This table collects calculated density, band gap and volume per atom for 13 crystals that contain strontium. The calculations were carried out in SIESTA with BLYP. The mean atomic mass is fixed by the formula, so it is not one of the calculated results.

| crystal | density (g/cm³) | band gap (eV) | volume per atom (Å³) | mean atomic mass (u) |
|---|---|---|---|---|
| SrF2 (fluorite) | 4.02 | 6.644 | 17.3 | 41.9 |
| Sr2ZrO4 (I4/mmm) | 4.80 | 3.124 | 16.3 | 47.2 |
| SrTiO3 (cubic perovskite) | 4.84 | 1.773 | 12.6 | 36.7 |
| SrCaTiSnO6 (Pmmm) | 4.85 | 2.142 | 13.4 | 39.0 |
| BaSrTi2O6 (I4mm) | 5.12 | 1.803 | 13.5 | 41.7 |
| Sr2TiNbO6 (P4/mmm) | 5.16 | 0.000 | 13.3 | 41.2 |
| Sr2ZrNbO6 (P4/mmm) | 5.24 | 0.000 | 14.4 | 45.5 |
| Sr2TiSnO6 (P4/mmm) | 5.34 | 1.974 | 13.6 | 43.8 |
| SrNb2C2 (P2/m) | 5.35 | 0.000 | 18.5 | 59.5 |
| Sr2NbSnO6 (P4/mmm) | 5.44 | 0.000 | 14.8 | 48.3 |
| Sr3CaHg2Sn2 (P-4m2) | 5.80 | 0.227 | 33.7 | 117.7 |
| SrHfO3 (cubic perovskite) | 7.13 | 3.660 | 14.6 | 62.8 |
| SrHfNi2Sb2 (R3m) | 7.42 | 0.000 | 23.4 | 104.5 |

The data suggest that the mean atomic mass tends to increase with the volume per atom, even if not every crystal follows this. SrF2 and SrHfO3 are a case where the tendency fails, since SrF2 has the larger volume per atom (17.3 Å³ compared with 14.6 Å³) but a mean atomic mass that is lower (41.9 u compared with 62.8 u). Of the crystals in the table, Sr3CaHg2Sn2 has the largest volume per atom (33.7 Å³) and SrTiO3 has the smallest volume per atom (12.6 Å³). For the 9 crystals that contain oxygen, the average volume per atom comes to 14.1 Å³, against 23.2 Å³ for the remaining crystals. Measured band gaps are usually larger than those calculated with BLYP.